For 12 crystals of space group Pmm2, the formation energy, density and lattice parameter a were calculated with PET-OMat-S+D3(BJ), using UPET 0.3.1. The results are collected in the table that follows. The mean atomic mass in the table is not a result of the calculations. It follows directly from the chemical formula.

| crystal | mean atomic mass (u) | formation energy (eV/atom) | density (g/cm³) | a (Å) |
|---|---|---|---|---|
| WMo3S8 | 61 | -1.00 | 5.7 | 3.151 |
| W2SeS3 | 90 | -0.85 | 8.2 | 3.182 |
| YScAlInN4 | 41 | -1.14 | 5.8 | 3.230 |
| YSc2InN4 | 44 | -1.47 | 5.8 | 3.274 |
| Zr3TiSe8 | 79 | -1.13 | 5.3 | 3.687 |
| AlAuSeS | 84 | -0.31 | 6.7 | 3.901 |
| ZnCd3Se4 | 90 | -0.57 | 5.5 | 4.228 |
| Al5Sb3Te3 | 80 | -0.19 | 4.4 | 4.270 |
| Zn8Te7Se | 93 | -0.41 | 5.6 | 4.271 |
| CdPbTeSe | 132 | -0.30 | 5.9 | 4.488 |
| Cd8Te7Se | 117 | -0.37 | 5.7 | 4.579 |
| Hg8Te7Se | 161 | -0.09 | 7.8 | 4.605 |

Of all the entries, Hg8Te7Se shows the highest formation energy and YSc2InN4 the lowest: -0.09 eV/atom against -1.47 eV/atom. Read row by row, the table suggests that the formation energy mostly follows the lattice parameter a upward. The trend fails for YSc2InN4 against WMo3S8: YSc2InN4 leads in lattice parameter a (3.274 Å against 3.151 Å), but its formation energy is lower (-1.47 eV/atom against -1.00 eV/atom).

Whether all of these crystals can be prepared is not something these calculations can settle, and several of them have so far existed only in theory.